# Calculated band gap and density for crystals that contain potassium

Below are the band gap and density for 8 crystals that contain potassium, calculated with PBE+SOC as implemented in SIESTA. The mean atomic mass in the table is not a calculated result but follows directly from the formula.

| crystal | band gap (eV) | mean atomic mass (u) | density (g/cm³) |
|---|---|---|---|
| RbKCl2 (P4/mmm) | 4.877 | 48.9 | 2.72 |
| K4ICl3 (Pm-3m) | 4.405 | 48.7 | 2.21 |
| K3BrCl2 (P-6m2) | 4.266 | 44.7 | 2.19 |
| K2ICl (P4/mmm) | 4.052 | 60.1 | 2.50 |
| K4I3Cl (Pm-3m) | 3.872 | 71.6 | 2.76 |
| KI (rock salt) | 3.661 | 83.0 | 3.00 |
| RbKH2 (P4/mmm) | 2.823 | 31.6 | 2.04 |
| K2HgO2 (I4/mmm) | 1.994 | 62.2 | 4.88 |

On the whole, a higher density goes along with a higher mean atomic mass in this set. This does not hold for RbKCl2 and K2ICl: the density of RbKCl2 is higher (2.72 g/cm³ compared with 2.50 g/cm³), but its mean atomic mass is lower, 48.9 u against 60.1 u. What makes K2ICl the less dense crystal, despite its heavier atoms, is its volume per atom of 40.0 Å³, compared with 29.8 Å³ for RbKCl2. Since density is mean atomic mass over volume per atom, the larger volume is the reason. Looking at the density, the extremes are K2HgO2 at 4.88 g/cm³ and RbKH2 at 2.04 g/cm³. RbKCl2 and K4I3Cl are close in density (2.72 g/cm³ compared with 2.76 g/cm³) while their mean atomic mass values, 48.9 u and 71.6 u, are well apart. Taking only the 5 crystals that contain chlorine, the average density is 2.48 g/cm³, compared with 3.31 g/cm³ for those that do not.